## Crystals of four elements and their effective electron mass and band gap

We ran PBE calculations in SIESTA on 7 crystals of four elements, and what you see in the table are the resulting effective electron mass and band gap. The structures weren't relaxed again. They had been relaxed with PBEsol before.

\begin{tabular}{lrrr}
\hline
crystal & structure & electron mass (mₑ) & band gap (eV) \\
\hline
MgZnCd2O4 & P3m1 & 0.1 & 0.428 \\
LaTaGe2O8 & I-4m2 & 0.4 & 3.025 \\
BaSrZr2O6 & P4/mmm & 0.5 & 3.191 \\
ZrHfGe2O8 & C222 & 0.6 & 2.922 \\
BaZrCl2O2 & P4mm & 0.7 & 1.768 \\
BaTiAl2O6 & R32 & 1.0 & 1.583 \\
Zr3HfPt4Ge4 & P-43m & 1.1 & 1.227 \\
\hline
\end{tabular}

Among these crystals, BaSrZr2O6 has the largest band gap, 3.191 eV, while MgZnCd2O4 has the smallest, 0.428 eV. So here the band gap doesn't follow the effective electron mass in any obvious way.